The table below lists the outward shift of the neighbours and density of states near the Fermi level of 15 nitrogen vacancies. All values were calculated with PBE in Quantum ESPRESSO.

| crystal | crystal structure | defect | mean outward shift of neighbours (Å) | DOS within 0.4 eV of the Fermi level (states/eV per atom) |
|---|---|---|---|---|
| HfTi2N3 | Immm | N vacancy (site 1 of 2), cell of 29 atoms | 0.06 | 0.426 |
| Nb4CN3 | Cm | N vacancy (site 3 of 3), cell of 23 atoms | 0.03 | 0.354 |
| Zr2HfCN2 | P3m1 | N vacancy (next to 3 Hf and 3 Zr), cell of 23 atoms | 0.05 | 0.301 |
| TaNb4N5 | P-6m2 | N vacancy (site 3 of 3), cell of 39 atoms | 0.02 | 0.237 |
| ZrN | I4/mmm | N vacancy, −0.75% biaxial strain in the (001) plane, cell of 31 atoms | 0.04 | 0.358 |
| TaNbN2 | P31m | N vacancy (next to 3 Nb and 2 Ta), cell of 35 atoms | -0.01 | 0.212 |
| TiN | rock salt | N vacancy, cell of 31 atoms | 0.09 | 0.432 |
| Ta2Mo2CN3 | P3m1 | N vacancy (site 2 of 3), cell of 31 atoms | 0.04 | 0.393 |
| VMoN2 | P-3m1 | N vacancy, cell of 35 atoms | 0.05 | 0.485 |
| Ti5CN4 | R-3m | N vacancy (site 1 of 2), cell of 39 atoms | 0.06 | 0.399 |
| ZrTiVN3 | P3m1 | N vacancy (next to 3 Ti and 3 V), cell of 23 atoms | 0.08 | 0.488 |
| ZrHf2TiN4 | Pmm2 | N vacancy (site 1 of 4), cell of 31 atoms | 0.03 | 0.379 |
| NbMoCN | P3m1 | N vacancy, cell of 35 atoms | 0.08 | 0.402 |
| NbWCN | Pmm2 | N vacancy, cell of 31 atoms | 0.01 | 0.261 |
| TiMo3N4 | P-6m2 | N vacancy (next to 3 Mo and 3 Ti), cell of 31 atoms | 0.06 | 0.472 |

The density of states near the Fermi level and the outward shift of the neighbours mostly rise together in this table. The tendency does not hold for the N vacancy in VMoN2 and the N vacancy in NbMoCN. Although the density of states near the Fermi level is higher for the N vacancy in VMoN2, at 0.485 states/eV per atom compared with 0.402 states/eV per atom, its outward shift of the neighbours of 0.05 Å is smaller than the 0.08 Å of the N vacancy in NbMoCN.